# The mean nearest-neighbour distance and formation energy of crystals that contain cobalt

For 7 crystals that contain cobalt we have calculated the mean nearest-neighbour distance and formation energy with PET-OMat-S, using UPET, and the results are collected in the following table.

| crystal | mean nearest-neighbour distance (Å) | formation energy (eV/atom) |
|---|---|---|
| CoAg (R-3m) | 2.711 | 0.431 |
| CoRu3 (Cu3Au type) | 2.638 | 0.166 |
| CoPd (Imma) | 2.650 | 0.084 |
| CoIr (P4/nmm) | 2.557 | 0.050 |
| FeCoPt2 (Heusler) | 2.620 | -0.006 |
| Cd2Co3Ni3N2 (Pmmm) | 2.078 | -0.037 |
| MnGaFeCo (F-43m) | 2.462 | -0.145 |

The mean nearest-neighbour distance tends to follow the formation energy. Crystals whose formation energy is higher mostly show a larger mean nearest-neighbour distance, though not in every case. Compare CoRu3 with CoPd. The formation energy is 0.166 eV/atom for CoRu3 and 0.084 eV/atom for CoPd, so that of CoRu3 is higher. Even so, the mean nearest-neighbour distance of CoRu3, 2.638 Å, is smaller than that of CoPd, 2.650 Å. Of all the crystals in the table, CoAg has the highest formation energy, 0.431 eV/atom, and MnGaFeCo the lowest, -0.145 eV/atom.